We calculated the volume per atom, effective hole mass and lattice parameter c for 8 crystals of space group Cc and collected the results in the table below. The method was r2SCAN, and the program was VASP 6.6.1. The mean atomic mass in the table was not a result of the calculations. It followed directly from the chemical formula.

```json
[
  {"crystal": "NbVO5", "volume per atom (Å³)": 11.2, "mean atomic mass (u)": 31.98, "hole mass (mₑ)": 2.603, "c (Å)": 5.5016},
  {"crystal": "Na4GeO3", "volume per atom (Å³)": 15.1, "mean atomic mass (u)": 26.57, "hole mass (mₑ)": 1.859, "c (Å)": 5.7126},
  {"crystal": "Na4SnO3", "volume per atom (Å³)": 16.5, "mean atomic mass (u)": 32.33, "hole mass (mₑ)": 1.946, "c (Å)": 5.8513},
  {"crystal": "Na4PbO3", "volume per atom (Å³)": 17.1, "mean atomic mass (u)": 43.39, "hole mass (mₑ)": 3.511, "c (Å)": 5.9223},
  {"crystal": "Ga2Se3", "volume per atom (Å³)": 25.1, "mean atomic mass (u)": 75.27, "hole mass (mₑ)": 0.405, "c (Å)": 6.6903},
  {"crystal": "Ga2InAsP2", "volume per atom (Å³)": 22.7, "mean atomic mass (u)": 65.19, "hole mass (mₑ)": 0.190, "c (Å)": 6.9072},
  {"crystal": "Al3GaSb4", "volume per atom (Å³)": 29.4, "mean atomic mass (u)": 79.71, "hole mass (mₑ)": 0.162, "c (Å)": 7.5586},
  {"crystal": "AlGa2As3", "volume per atom (Å³)": 22.8, "mean atomic mass (u)": 65.20, "hole mass (mₑ)": 0.209, "c (Å)": 7.7081}
]
```

As a rule, a larger lattice parameter c went along with a smaller effective hole mass in this table. The rule was a tendency, and it had exceptions. Not all crystals followed this. Compared with Na4GeO3, Na4PbO3 had a larger lattice parameter c, 5.9223 Å against 5.7126 Å, and still a larger effective hole mass, 3.511 mₑ against 1.859 mₑ.